## Computed density of states near the Fermi level and net spin moment per atom for films with (110) faces that contain cobalt

Below are the density of states near the Fermi level and net spin moment per atom of 7 films with (110) faces that contain cobalt, obtained from PBEsol calculations in VASP 6.6.1.

| crystal | crystal structure | film | DOS within 0.2 eV of the Fermi level (states/eV per atom) | net moment per atom (μB) |
|---|---|---|---|---|
| MnFeCoPt(110) | P4mm | 4.0 Å | 0.65 | 2.2 |
| MnCo(110) | CsCl type | 7.9 Å | 1.19 | 1.9 |
| MnFeCo2Ni2Pt2(110) | – | 8 Å, Fe at the surface | 1.04 | 1.5 |
| Co4PdIr(110) | – | 7 Å, Ir at the surface | 1.30 | 1.4 |
| MnAlCo2(110) | – | 10 Å, Al at the surface | 0.89 | 1.1 |
| AlCoNiIr(110) | – | 8 Å, Ni at the surface | 1.25 | 0.5 |
| HfAlCo2(110) | – | 9 Å, Al at the surface | 0.80 | 0.2 |

No consistent trend links the density of states near the Fermi level to the net spin moment per atom here.